**Maximum atomic spin moment, elastic constant C44 and bulk modulus of crystals of space group F-43m**

We calculated the maximum atomic spin moment, elastic constant C44 and bulk modulus of 17 crystals of space group F-43m at the PBEsol level with the unnamed code. The values are listed in the table below.

| crystal | max. spin moment of an atom (μB) | C44 (GPa) | bulk modulus (GPa) |
|---|---|---|---|
| MnAlFePt | 2.896 | 132.3 | 212.66 |
| FeCoRuSi | 2.806 | 125.3 | 246.87 |
| Ti2TaW | 0.102 | 55.6 | 181.90 |
| BaCaAlRuO6 | 1.366 | 111.8 | 175.78 |
| Fe2NiSn | 2.732 | 104.8 | 170.90 |
| MnAlFeAu | 3.087 | 100.0 | 175.18 |
| CrFeCoGe | 1.659 | 138.9 | 241.53 |
| MnCoOsSi | 2.749 | 142.8 | 272.28 |
| Fe2PtSn | 2.896 | 81.2 | 177.91 |
| MnAlFeCo | 2.277 | 169.1 | 216.04 |
| TiNi4PbO8 | 1.447 | 40.3 | 173.25 |
| Fe2CoGe | 2.661 | 137.6 | 226.19 |
| MnAlFeNi | 2.616 | 153.4 | 203.79 |
| TiNi4SiO8 | 1.514 | 64.5 | 208.35 |
| Fe2RuSn | 2.864 | 106.3 | 199.72 |
| MnCoIrSi | 3.172 | 121.0 | 254.21 |
| Fe2CoPb | 2.761 | 79.7 | 162.07 |

Crystals with a higher bulk modulus generally also have a higher elastic constant C44, although the trend is not without exceptions. A comparison of MnCoIrSi and MnAlFeNi runs against this tendency. MnCoIrSi has the higher bulk modulus of the two (254.21 GPa against 203.79 GPa), while its elastic constant C44 (121.0 GPa) is lower than that of MnAlFeNi (153.4 GPa). MnAlFeAu (175.18 GPa) and TiNi4PbO8 (173.25 GPa) differ little in bulk modulus. Their elastic constants C44, 100.0 GPa and 40.3 GPa, are however clearly distinct.